For 8 crystals of two elements we compute the densities of states near the Fermi level with PBE, using PySCF, and collect the results in the table below. The geometries rest on PBEsol, with which we relax each crystal before the calculations reported here. The formula of each crystal fixes its mean atomic mass, so this column is not a computed result.

```
crystal   structure  DOS within 0.2 eV of the Fermi level (states/eV per atom)  mean atomic mass (u)
SiC         WC type                                                       0.28                    20
ZrN       NiAs type                                                       0.26                    53
NbN       rock salt                                                       0.48                    53
CrAs      NiAs type                                                       0.54                    63
RuMo        WC type                                                       0.89                    99
SiPb      CsCl type                                                       0.56                   118
WMo            Cmmm                                                       0.52                   140
LiPt3    Cu3Au type                                                       0.57                   148
```

The density of states near the Fermi level and the mean atomic mass largely move together: where the density of states near the Fermi level is higher, the mean atomic mass is usually higher too. Compare RuMo with WMo. The density of states near the Fermi level of RuMo is higher (0.89 states/eV per atom against 0.52 states/eV per atom), while its mean atomic mass is lower (99 u against 140 u). Among these crystals, RuMo has the highest density of states near the Fermi level, 0.89 states/eV per atom, and ZrN the lowest, 0.26 states/eV per atom.